Computed values for crystals that contain titanium: formation energy and phonon-limited resistivity at 300 K

Listed here are 16 crystals that contain titanium with their formation energy and phonon-limited resistivity at 300 K, all calculated with r2SCAN using the unnamed plane-wave code.

| crystal | structure | formation energy (eV/atom) | resistivity from phonons at 300 K (μΩ cm) |
|---|---|---|---|
| TiTaW2 | P4/mmm | 0.01 | 13.9 |
| Ti5Cu3 | P4/mmm | -0.10 | 41.5 |
| TiAl2W5 | P-4m2 | -0.14 | 76.5 |
| TiMo2 | I4/mmm | -0.15 | 9.8 |
| TiAl5 | R-3c | -0.22 | 38.1 |
| Ti2AlCu | P4/mmm | -0.25 | 33.8 |
| Ti2NiMo | Heusler | -0.29 | 12.2 |
| TiIrWMo | F-43m | -0.36 | 48.7 |
| TiTaAl6 | P4/mmm | -0.41 | 15.9 |
| Ti3CdC | Pm-3m | -0.55 | 33.7 |
| Ti3Ru2Mo | P4/mmm | -0.58 | 14.0 |
| Ti2InC | P6_3/mmc | -0.83 | 11.9 |
| HfTiC2 | P4/mmm | -1.03 | 18.4 |
| Ti2SiN | P6_3/mmc | -1.32 | 12.8 |
| Ti2CN | Pmmn | -1.54 | 14.3 |
| Hf3TiN4 | P4/mmm | -1.88 | 25.9 |

Within this set of crystals, the formation energy cannot be read off from the phonon-limited resistivity at 300 K. For the 3 crystals that contain nitrogen, the formation energy averages -1.58 eV/atom. The remaining entries average -0.38 eV/atom. The formation energy ranges from -1.88 eV/atom for Hf3TiN4 to 0.01 eV/atom for TiTaW2.